## Calculated effective hole masses of crystals of two elements

To get a feel for how such data can be read, we start from a table of 10 crystals of two elements. Their effective hole masses were calculated with PBE in GPAW. For these calculations we started from crystal structures that had been relaxed with r2SCAN. We should keep in mind that the mean atomic mass is fixed by the formula and is therefore not a calculated result.

| crystal | mean atomic mass (u) | hole mass (mₑ) |
|---|---|---|
| InBr (Cmcm) | 97.4 | 0.3 |
| BiCl3 (P6_3/m) | 78.8 | 1.9 |
| As2Se3 (Pnma) | 77.4 | 0.4 |
| P2Se5 (Fdd2) | 65.3 | 0.9 |
| SiGe (wurtzite) | 50.4 | 0.2 |
| AlP (zinc blende) | 29.0 | 0.3 |
| Si11C (C2) | 26.7 | 0.2 |
| BeS (P4_2/mnm) | 20.5 | 0.6 |
| P2O5 (Fdd2) | 20.3 | 4.4 |
| Be2C (antifluorite) | 10.0 | 0.3 |

The effective hole mass and the mean atomic mass do not seem to follow each other in any clear way for the crystals listed. Among the crystals listed, 3 contain phosphorus. Their effective hole mass averages 1.9 mₑ, compared with 0.6 mₑ for the others.